### Results for crystals that contain indium: bulk modulus, Young's modulus and Debye temperature

This table contains bulk modulus, Young's modulus and Debye temperature of 13 crystals that contain indium. The values come from PET-OMAD-S calculations run in UPET 0.3.1.

| crystal | structure | bulk modulus (GPa) | Young's modulus (GPa) | elastic Debye temperature (K) |
|---|---|---|---|---|
| In6Te7 | P2_1/m | 32.1 | 34.9 | 150.34 |
| In6Sb3As2P | P31m | 46.9 | 53.1 | 202.97 |
| Al2InSb3 | Imm2 | 45.4 | 61.9 | 237.88 |
| In6SbAs5 | Cm | 51.3 | 63.1 | 224.95 |
| LuAl2InAs4 | P4/mmm | 75.9 | 72.6 | 249.19 |
| Al2GaInB2Sb6 | C2 | 60.0 | 74.1 | 260.90 |
| In2Rh | antifluorite | 100.7 | 75.0 | 214.24 |
| Ga3InAs2P2 | Pm | 68.1 | 92.2 | 318.12 |
| TaInO4 | P2/c | 175.4 | 181.8 | 419.28 |
| InB7As3P5 | Cm | 128.9 | 222.6 | 634.52 |
| YSc2In2N5 | Cmcm | 177.6 | 274.8 | 592.84 |
| Sc5In2N7 | Immm | 192.8 | 306.9 | 683.13 |
| In2B3N5 | Imm2 | 237.9 | 307.6 | 703.98 |

Of all entries, In2B3N5 shows the highest Debye temperature (703.98 K) and In6Te7 the lowest (150.34 K). The data show a tendency for Young's modulus to increase with Debye temperature: entries with a higher Debye temperature mostly have a higher Young's modulus. Al2InSb3 and In2Rh do not follow this tendency. Al2InSb3 has the higher Debye temperature (237.88 K against 214.24 K), but its Young's modulus is lower (61.9 GPa against 75.0 GPa).